Films that contain aluminium compared by density of states near the Fermi level and work function

The following table collects calculated density of states near the Fermi level and work function for 9 films that contain aluminium. We obtain them with PBEsol in GPAW.

| crystal | crystal structure | film | DOS within 0.2 eV of the Fermi level (states/eV per atom) | work function (eV) |
|---|---|---|---|---|
| MgSc6Zn2Al3(110) | – | 7 Å, Zn at the surface | 0.9 | 3.88 |
| TaMn2Al(110) | Heusler | 8.4 Å | 0.9 | 4.73 |
| TiAl(001) | C2/m | 13.0 Å | 0.9 | 3.85 |
| YAl3(0001) | P6_3/mmc | 9.1 Å | 0.7 | 3.88 |
| Al3Ir(010) | C2/m | 8.7 Å | 0.5 | 4.40 |
| Al3Ni2Pt(010) | Cmmm | 6.2 Å | 0.4 | 4.75 |
| Al2Cd(100) | – | 7 Å, Cd at the surface | 0.4 | 4.06 |
| Al3CuPt(11-20) | P3m1 | 8.4 Å | 0.3 | 4.72 |
| AlWN2(11-20) | P3m1 | 7.4 Å | 0.2 | 3.68 |

We find no clear pattern between the work function and the density of states near the Fermi level in these crystals. Of all entries, Al3Ni2Pt(010) has the largest work function, at 4.75 eV, and AlWN2(11-20) the smallest work function, at 3.68 eV.